On the mean nearest-neighbour distance and surface energy of films that contain barium

The following table contains the mean nearest-neighbour distance and surface energy of 8 films that contain barium. These values were obtained by calculation with CHGNet 0.3.0, run in the chgnet package.

\begin{tabular}{lrrrr}
\hline
crystal & crystal structure & film & mean nearest-neighbour distance (Å) & surface energy (J/m²) \\
\hline
BaLaGaO4(100) & I4mm & 7.9 Å & 2.1246 & 0.633 \\
BaMoS3(10-10) & P6\_3/mmc & 5.8 Å & 2.6151 & 0.129 \\
BaFe2As2(101) & I4/mmm & 3.8 Å & 2.5900 & 0.614 \\
BaCo2As2(101) & I4/mmm & 11.1 Å & 2.4953 & 0.593 \\
BaCaF4(11-20) & R-3m & 4.2 Å & 2.3247 & 0.338 \\
Ba3P4(010) & Fdd2 & 4.6 Å & 2.6188 & 0.228 \\
BaPtSi(001) & P2\_13 & 6.6 Å & 2.6047 & 0.478 \\
BaFeCoAs2(100) & I-4m2 & 3.9 Å & 2.5514 & 0.623 \\
\hline
\end{tabular}

Of the crystals in the table, Ba3P4(010) had the largest mean nearest-neighbour distance, at 2.6188 Å, and BaLaGaO4(100) the smallest, at 2.1246 Å. The table showed a tendency for the mean nearest-neighbour distance to be smaller in crystals where the surface energy was higher. One exception was BaFe2As2(101), whose surface energy of 0.614 J/m² was higher than the 0.338 J/m² of BaCaF4(11-20), while its mean nearest-neighbour distance, 2.5900 Å, was larger than that of BaCaF4(11-20), 2.3247 Å. With almost the same surface energy (0.633 J/m² against 0.623 J/m²), BaLaGaO4(100) and BaFeCoAs2(100) still differed markedly in mean nearest-neighbour distance (2.1246 Å against 2.5514 Å).